PET-OMat-S calculations in UPET give the maximum zone-centre phonon frequency without LO shift and elastic constant C33 shown below for 12 crystals of three elements.

```
crystal,structure,"max. phonon at Γ, no LO shift (cm⁻¹)",C33 (GPa)
Ru4Si3Ge,R3,420.1,335
MgCuTe2,P3m1,249.0,64
YTi2Si2,P-3m1,335.8,146
B4PN3,P3m1,1104.8,722
Zr2WN3,P-3m1,547.4,381
Rb3BrCl2,P-6m2,147.7,30
Al2Ni7Ge2,P-6m2,390.3,280
VW2N3,P-6m2,551.7,666
YPt4B,P6/mmm,626.6,302
Mn2SiSn,P-6m2,356.1,235
Ti2MnFe,P4/mmm,335.2,317
Sn2TeSe,R-3m,117.5,51
```

Where the elastic constant C33 is higher, the maximum zone-centre phonon frequency without LO shift is usually higher too. An exception: Ru4Si3Ge has the higher elastic constant C33 (335 GPa against 302 GPa for YPt4B) but a lower maximum zone-centre phonon frequency without LO shift (420.1 cm⁻¹ against 626.6 cm⁻¹). Ti2MnFe is another exception: its elastic constant C33 is higher than that of Al2Ni7Ge2 (317 GPa against 280 GPa), yet its maximum zone-centre phonon frequency without LO shift is lower (335.2 cm⁻¹ against 390.3 cm⁻¹).